Worked example: maximum atomic spin moments for crystals of space group P4/mmm

The maximum atomic spin moments of 17 crystals of space group P4/mmm are given below. These values come from calculations with LDA in VASP. All crystal structures had been optimized with PBEsol before the calculations. Note on the mass column: it comes from the formula alone, not from the calculations.

```json
[
  {"crystal": "Zr2FePbO6", "max. spin moment of an atom (μB)": 3.5, "mean atomic mass (u)": 54.1},
  {"crystal": "Mn5Ni4Pt", "max. spin moment of an atom (μB)": 3.4, "mean atomic mass (u)": 70.5},
  {"crystal": "Mn2ZnAu", "max. spin moment of an atom (μB)": 3.2, "mean atomic mass (u)": 93.1},
  {"crystal": "Mn2GaRh", "max. spin moment of an atom (μB)": 3.1, "mean atomic mass (u)": 70.6},
  {"crystal": "LaMnGa2", "max. spin moment of an atom (μB)": 2.9, "mean atomic mass (u)": 83.3},
  {"crystal": "FeNi2Pd", "max. spin moment of an atom (μB)": 2.9, "mean atomic mass (u)": 69.9},
  {"crystal": "MgMnO2", "max. spin moment of an atom (μB)": 2.8, "mean atomic mass (u)": 27.8},
  {"crystal": "FeNi6Pt", "max. spin moment of an atom (μB)": 2.7, "mean atomic mass (u)": 75.4},
  {"crystal": "Fe5Ni4Pt", "max. spin moment of an atom (μB)": 2.5, "mean atomic mass (u)": 70.9},
  {"crystal": "MgFeO2", "max. spin moment of an atom (μB)": 2.3, "mean atomic mass (u)": 28.0},
  {"crystal": "Fe6PtGe", "max. spin moment of an atom (μB)": 2.2, "mean atomic mass (u)": 75.3},
  {"crystal": "Fe2Ni2N", "max. spin moment of an atom (μB)": 2.1, "mean atomic mass (u)": 48.6},
  {"crystal": "Co7W", "max. spin moment of an atom (μB)": 1.7, "mean atomic mass (u)": 74.5},
  {"crystal": "Co7Cu", "max. spin moment of an atom (μB)": 1.6, "mean atomic mass (u)": 59.5},
  {"crystal": "CoNi", "max. spin moment of an atom (μB)": 1.6, "mean atomic mass (u)": 58.8},
  {"crystal": "Sr2ZrRuO6", "max. spin moment of an atom (μB)": 0.3, "mean atomic mass (u)": 46.4},
  {"crystal": "AgRu", "max. spin moment of an atom (μB)": 0.0, "mean atomic mass (u)": 104.5}
]
```

Now we compare the maximum atomic spin moment with the mean atomic mass. In this table, no clear relation between them can be seen. The mean maximum atomic spin moment depends on the group. It is 3.1 μB for the 5 crystals that contain manganese. It is 1.9 μB for those that do not. Look at the column for the maximum atomic spin moment. Its largest entry, 3.5 μB, is that of Zr2FePbO6. Its smallest entry, 0.0 μB, is that of AgRu.